Listed below are the transverse speed of sound and shear modulus of 10 crystals that contain germanium, as calculated with PET-MAD-S 1.6 in UPET. The mean atomic mass in the table is not a calculated result. It follows directly from the formula.

```
crystal,structure,transverse speed of sound (km/s),shear modulus (GPa),mean atomic mass (u)
Ge7Pb3,Cm,1.86,23.18,113.00
Hf3TaSi3Ge,Pm,2.81,85.77,109.16
LiHfGe,I4/mmm,2.70,60.42,86.02
Pd4SiGe3,Pm,2.42,51.55,83.96
Ru3SiGe4,P3m1,2.24,36.88,77.73
ZnCu2GeSe4,I-4,2.22,27.15,72.62
CdGeN2,R3m,2.81,51.56,53.26
CsNaGeCl6,F-43m,1.85,9.26,49.03
HfSi4GeN8,I-4,4.09,88.30,33.97
Si11Ge,P3m1,4.60,54.85,31.80
```

HfSi4GeN8 has the highest shear modulus of all entries (88.30 GPa), while CsNaGeCl6 has the lowest (9.26 GPa). On the whole, a higher transverse speed of sound tends to come with a higher shear modulus. Si11Ge and Hf3TaSi3Ge go against this tendency. With a transverse speed of sound of 4.60 km/s, Si11Ge is above Hf3TaSi3Ge (2.81 km/s), while the shear modulus of Si11Ge, 54.85 GPa, is lower than that of Hf3TaSi3Ge, 85.77 GPa. Splitting the table helps here: the 3 crystals that contain hafnium have an average shear modulus of 78.16 GPa, the other crystals one of 36.35 GPa. A calculation of this kind doesn't tell us whether a crystal can be made. Some of the crystals listed here exist only on paper.